Below are the Fermi velocity and density of states near the Fermi level of 8 crystals that contain molybdenum, obtained from AM05 calculations in VASP. The crystal structures had been relaxed beforehand with PBE. The mean atomic mass requires no calculation, since the formula alone fixes it.

| crystal | structure | mean Fermi velocity (×10⁵ m/s) | DOS within 0.2 eV of the Fermi level (states/eV per atom) | mean atomic mass (u) |
|---|---|---|---|---|
| TaMoN2 | R-3m | 5.7 | 0.7 | 76.2 |
| CrMoN2 | R-3m | 3.5 | 0.7 | 44.0 |
| ZrMoN2 | R-3m | 4.8 | 0.5 | 53.8 |
| NbMo | Cmmm | 7.4 | 0.6 | 94.4 |
| MoC | WC type | 5.5 | 0.2 | 54.0 |
| TiRu2Mo | P4/mmm | 4.2 | 0.8 | 86.5 |
| NbMoN2 | R-3m | 5.5 | 0.7 | 54.2 |
| NbMoCN | P3m1 | 3.5 | 0.2 | 53.7 |

Crystals with a higher Fermi velocity tend to have a higher mean atomic mass as well. The trend does not hold for MoC relative to TiRu2Mo. The Fermi velocity is higher for MoC (5.5 ×10⁵ m/s) than for TiRu2Mo (4.2 ×10⁵ m/s), while the mean atomic mass is lower for MoC (54.0 u) than for TiRu2Mo (86.5 u). A mean Fermi velocity of 4.6 ×10⁵ m/s is found for the 5 crystals that contain nitrogen, compared with 5.7 ×10⁵ m/s for all others.